Below are 8 crystals of space group P-3m1 with their density, volume per atom, formation energy and maximum atomic spin moment, all computed with PBEsol using GPAW 26.7.0.

```
crystal	density (g/cm³)	volume per atom (Å³)	formation energy (eV/atom)	max. spin moment of an atom (μB)
Co2Cu	9.295	10.80	0.076	1.6
Zn2Fe3Au	10.555	12.99	0.021	2.4
Al2Ni9Ge	8.275	10.95	-0.406	0.2
ZnCu2SnO4	5.995	12.99	-0.843	0.0
HfCrN2	10.392	10.33	-0.960	2.2
Sr2VSnS6	4.044	22.06	-1.103	1.0
Ba2MnSiS6	4.268	21.40	-1.245	2.7
MnAlIn2O6	6.017	11.25	-1.965	3.3
```

In this table, a larger volume per atom usually comes with a lower density. Not every pair fits. Although the volume per atom of Zn2Fe3Au is larger than that of Al2Ni9Ge (12.99 Å³, 10.95 Å³), its density, 10.555 g/cm³, is higher than the 8.275 g/cm³ of Al2Ni9Ge. Heavier atoms make Zn2Fe3Au denser than Al2Ni9Ge even though Zn2Fe3Au has more volume per atom. The mean atomic masses are 82.54 u and 54.57 u. Zn2Fe3Au has the highest density in the table (10.555 g/cm³), and Sr2VSnS6 has the lowest density (4.044 g/cm³). These results say nothing about whether every crystal listed can be made. Some have only been proposed on paper.